## Change in volume per atom and distance to the site's neighbours of point defects in crystals that contain arsenic

This table covers 15 point defects in crystals that contain arsenic. Their change in volume per atom and distance to the site's neighbours were calculated with rev-vdW-DF2 using CP2K.

```
crystal       crystal structure                      defect  change in volume (%)  mean distance to neighbours (Å)
CuAsS                      Pnma                       25% P                 -2.64                            2.339
CdGeAs2                   I-42d  Bi-doped, cell of 40 atoms                  2.33                            2.806
Zr2AlAsTe2                P-4m2                      25% Ge                 -0.14                            2.825
AlGaInAs3                  Imm2                    16.7% Se                  3.31                            2.677
VCrAs2                   Pmc2_1                       25% P                 -3.38                            2.539
SrAl2InAs                  P3m1  Pb-doped, cell of 30 atoms                  1.89                            2.927
InAs                zinc blende                    6.25% Pb                  1.50                            2.817
AlAs                zinc blende  Bi-doped, cell of 54 atoms                  1.30                            2.662
Al2Ga2Sb2AsP                 Pm                    12.5% Si                  0.06                            2.545
Al2AsP                    P-4m2  Se-doped, cell of 32 atoms                 -0.30                            2.561
Ru2BiAsO6                    R3  Pb-doped, cell of 40 atoms                  1.11                            2.454
Al2Ga3SbAs4                 R3m                    8.33% Se                  0.91                            2.602
WAsI                         Pm                      25% Nb                  2.90                            2.862
Nb2AsP                     Imm2                    11.1% Si                  0.33                            2.603
Al3In2As5                  Imm2  Sn-doped, cell of 30 atoms                  1.79                            2.714
```

AlGaInAs3 with 16.7% Se shows the largest change in volume per atom in the table (3.31 %), while VCrAs2 with 25% P shows the smallest (-3.38 %). A larger distance to the site's neighbours goes, on the whole, with a larger change in volume per atom. Against the trend, Zr2AlAsTe2 with 25% Ge combines a larger distance to the site's neighbours than Bi-doped AlAs (2.825 Å versus 2.662 Å) with a smaller change in volume per atom (-0.14 % versus 1.30 %). Another exception is formed by Pb-doped SrAl2InAs and AlGaInAs3 with 16.7% Se, since Pb-doped SrAl2InAs combines the larger distance to the site's neighbours (2.927 Å, versus 2.677 Å for AlGaInAs3 with 16.7% Se) with a change in volume per atom that is smaller (1.89 %, versus 3.31 %). Close in distance to the site's neighbours at 2.539 Å and 2.561 Å, VCrAs2 with 25% P and Se-doped Al2AsP stand well apart in change in volume per atom, at -3.38 % and -0.30 %. Averaged over the 4 crystals that contain indium, the change in volume per atom is 2.12 %, against 0.23 % for the rest.